### Table of Debye temperature, Poisson's ratio and elastic constant C13 for crystals that contain arsenic

The table lists the Debye temperature, Poisson's ratio and elastic constant C13 of 11 crystals that contain arsenic. All values were calculated with PET-OMAD-S in UPET.

| crystal | elastic Debye temperature (K) | Poisson's ratio | C13 (GPa) |
|---|---|---|---|
| In2SbAs (P3m1) | 198 | 0.31 | 26.83 |
| Ga2In3Sb4As (R3m) | 211 | 0.29 | 25.96 |
| In4SbAs3 (I-42m) | 224 | 0.29 | 40.32 |
| InCdAsS (R3m) | 225 | 0.33 | 35.56 |
| Sr6GaAs5 (P6_3/mcm) | 225 | 0.23 | 16.68 |
| GaIn4SbAs4 (R3m) | 236 | 0.29 | 29.21 |
| Ga2InAs3 (I-4m2) | 271 | 0.28 | 46.44 |
| Al4Sb3As (R3m) | 291 | 0.27 | 29.26 |
| Ga4SbAs3 (I-42m) | 299 | 0.24 | 43.19 |
| Al4AsPN2 (P-42m) | 595 | 0.26 | 80.17 |
| AlB2AsP2 (I-4m2) | 617 | 0.25 | 81.83 |

The elastic constant C13 ranges from 16.68 GPa for Sr6GaAs5 to 81.83 GPa for AlB2AsP2. Crystals with a higher Debye temperature tend to have a higher elastic constant C13 as well. GaIn4SbAs4 and In4SbAs3 go against this. Although GaIn4SbAs4 has the higher Debye temperature of the two (236 K and 224 K), its elastic constant C13 of 29.21 GPa is lower than the 40.32 GPa of In4SbAs3. Taken as a group, the 3 crystals that contain aluminium have a mean elastic constant C13 of 63.75 GPa. The remaining crystals have a mean of 33.02 GPa.